Computed surface energy and mean nearest-neighbour distance for films that contain molybdenum

The table holds 14 films that contain molybdenum. It lists their surface energy and mean nearest-neighbour distance. UPET 0.3.1 was used to compute these with PET-OMat-S.

```
crystal        crystal structure    film  surface energy (J/m²)  mean nearest-neighbour distance (Å)
MoB2(11-20)                 R-3m   6.0 Å                   2.97                                1.886
TiMoN(110)                I4_1md   5.9 Å                   2.41                                1.979
HfMoN2(11-20)              P-6m2   5.4 Å                   1.30                                2.119
WMoC2(10-10)               P-3m1   7.6 Å                   2.22                                2.134
TiMoSi2(100)              Pmn2_1   4.0 Å                   1.87                                2.529
MoAs(001)                   Pnma   6.4 Å                   1.61                                2.548
RhMo(11-20)              WC type   5.5 Å                   2.50                                2.599
Al4RuMo(100)                Cmmm   9.0 Å                   1.57                                2.627
WMo(001)                    Imma   8.9 Å                   2.99                                2.664
NbW2Mo2(010)                Fmm2   9.0 Å                   2.85                                2.697
TaWMo(010)                  Fmm2   9.2 Å                   2.80                                2.719
Ta2W3Mo(010)                Cmm2   6.8 Å                   2.86                                2.723
PtMo(001)                   Pmma  14.7 Å                   2.02                                2.732
ZrMoTe8(100)                P422  19.7 Å                   0.11                                2.874
```

The surface energy ranges from 0.11 J/m² to 2.99 J/m². The low end is ZrMoTe8(100). The high end is WMo(001). The surface energy and the mean nearest-neighbour distance seem unrelated in this set. 5 crystals contain tungsten. Their mean surface energy is 2.74 J/m². The mean for the others is 1.82 J/m². MoB2(11-20) has a surface energy of 2.97 J/m², and WMo(001) one of 2.99 J/m². These are nearly equal. The mean nearest-neighbour distance is 1.886 Å for MoB2(11-20) but 2.664 Å for WMo(001).